# Results for films that contain vanadium: mean nearest-neighbour distance, electron affinity, surface energy and ionisation energy

This entry gives the calculated mean nearest-neighbour distance, electron affinity, surface energy and ionisation energy for 9 films that contain vanadium, obtained with PBEsol in VASP 6.6.1.

```
crystal	crystal structure	film	mean nearest-neighbour distance (Å)	electron affinity (eV)	surface energy (J/m²)	ionisation energy (eV)
MgV2O6(010)	C2/m	3.5 Å	1.7217	4.9	0.39	7.4
V2Zn2O7(110)	C2/m	10.1 Å	1.7693	5.3	0.45	7.5
CaV2O6(110)	C2/m	13.7 Å	1.7605	4.8	0.52	7.4
HfVO4(100)	Cmmm	6.5 Å	1.8724	5.8	0.55	6.1
V2O5(010)	Pmmn	11.5 Å	1.6963	5.5	0.68	6.6
TaVCdO6(010)	Cm	7.4 Å	1.8275	4.4	0.78	6.8
Sr2ScVO6(100)	I4/m	8.3 Å	1.9670	4.5	0.98	6.1
VInC2(11-20)	R3m	6.8 Å	1.9144	3.9	1.67	4.1
VN(11-20)	wurtzite	5.9 Å	1.8310	4.5	1.73	4.5
```

The table shows a tendency for the mean nearest-neighbour distance to be smaller when the ionisation energy is higher. Compared with V2O5(010), V2Zn2O7(110) has a higher ionisation energy (7.5 eV against 6.6 eV) and still a mean nearest-neighbour distance that is larger (1.7693 Å against 1.6963 Å). The table places Sr2ScVO6(100) at the top in mean nearest-neighbour distance with 1.9670 Å and V2O5(010) at the bottom with 1.6963 Å.